Density of states near the Fermi level and work function for a set of films that contain platinum

The table lists density of states near the Fermi level and work function for 10 films that contain platinum. All values were calculated with PW91 in GPAW 26.7.0. These calculations start from structures already relaxed with PBE.

| crystal | crystal structure | film | DOS within 0.2 eV of the Fermi level (states/eV per atom) | work function (eV) |
|---|---|---|---|---|
| NiPtSiGe(010) | P2_1/m | 7.2 Å | 0.6 | 4.75 |
| PtAs2(11-20) | CdI2 type | 9.0 Å | 0.6 | 4.82 |
| TaPtWSi2Ge(100) | – | 8 Å, Pt at the surface | 0.7 | 4.84 |
| PdPtTe2(11-20) | R3m | 8.0 Å | 0.6 | 4.91 |
| PtSi(010) | Pnma | 3.6 Å | 0.6 | 4.98 |
| CoNiPt(001) | – | 13 Å, Pt at the surface | 1.2 | 5.04 |
| Co2Ni2AuPt(001) | – | 13 Å, Au at the surface | 1.3 | 5.11 |
| Co5Pt2(111) | – | 14 Å, Pt at the surface | 1.0 | 5.30 |
| NiCu3Pt(001) | – | 13 Å, Pt at the surface | 0.9 | 5.33 |
| Pt4Ir(001) | I4/m | 5.9 Å | 1.8 | 5.74 |

Where the work function is larger, the density of states near the Fermi level is usually higher too. PtSi(010) and TaPtWSi2Ge(100) go against the tendency. The work function is larger for PtSi(010), at 4.98 eV against 4.84 eV. Its density of states near the Fermi level is still lower, at 0.6 states/eV per atom against 0.7 states/eV per atom. A further exception is NiCu3Pt(001) compared with CoNiPt(001). The work function of NiCu3Pt(001) is larger: 5.33 eV versus 5.04 eV. Its density of states near the Fermi level is still lower: 0.9 states/eV per atom versus 1.2 states/eV per atom.